VASP was used to compute the net spin moment per atom and band gap on the k-point mesh of 9 crystals of space group I-4 that contain fluorine with r2SCAN. The table collects the results. All structures had already been relaxed with PBE+U. The calculations here used those structures. A gap below 0.1 eV counts as zero. The mean atomic mass comes straight from the formula. It is not an output of the calculations.

| crystal | net moment per atom (μB) | gap on the k-point mesh (eV) | mean atomic mass (u) |
|---|---|---|---|
| CsNi4F13 | 0.000 | 1.4 | 34.1 |
| ZrMnCu2F8 | 0.417 | 0.9 | 35.4 |
| RbCr4F13 | 0.666 | 1.7 | 30.0 |
| HfMnCu2F8 | 0.417 | 0.8 | 42.7 |
| Li2TiMnF8 | 0.417 | 1.7 | 22.4 |
| KFe4F13 | 0.000 | 2.5 | 28.3 |
| CaVCu2F8 | 0.083 | 0.0 | 30.8 |
| Li2HfCoF8 | 0.250 | 2.7 | 33.6 |
| Li2ZrFeF8 | 0.333 | 1.1 | 26.1 |

Compare two groups. Group one: the 3 crystals that contain manganese, with a mean net spin moment per atom of 0.417 μB. Group two: the rest, with 0.222 μB. In this table, knowing the net spin moment per atom of a crystal tells you little about its band gap on the k-point mesh. The two are not clearly linked.